## Results for crystals of space group P6/mmm, volume per atom and density

Below, the volume per atom and density of 12 crystals of space group P6/mmm are shown. These values were obtained from PET-OMat-S calculations in UPET. The mean atomic mass is fixed by the formula. It is not obtained from the calculations.

```
crystal,volume per atom (Å³),density (g/cm³),mean atomic mass (u)
Ga2AuBi3,26.284,10.14,160.56
LaAu2,24.540,12.02,177.62
BaAg5,23.513,7.96,112.78
Hf4Tl3,22.788,13.81,189.59
CaPd5,18.412,8.60,95.36
LiAu2,17.906,12.39,133.63
ZrFe6Ge6,13.830,7.96,66.31
HfFe6Ge6,13.720,8.84,73.03
TiFe6Ge6,13.457,7.77,62.98
CaZrNi10,13.144,7.56,59.85
GaFe2,12.658,7.93,60.47
ErCo3B2,10.744,9.42,60.95
```

Of all entries, the volume per atom of Ga2AuBi3 is largest (26.284 Å³). That of ErCo3B2 is smallest (10.744 Å³). The mean atomic mass and the volume per atom tend to rise together. A higher mean atomic mass is mostly found with a larger volume per atom. One exception is Hf4Tl3 compared with Ga2AuBi3: Hf4Tl3 has the higher mean atomic mass of the two (189.59 u against 160.56 u), yet its volume per atom is smaller (22.788 Å³ against 26.284 Å³).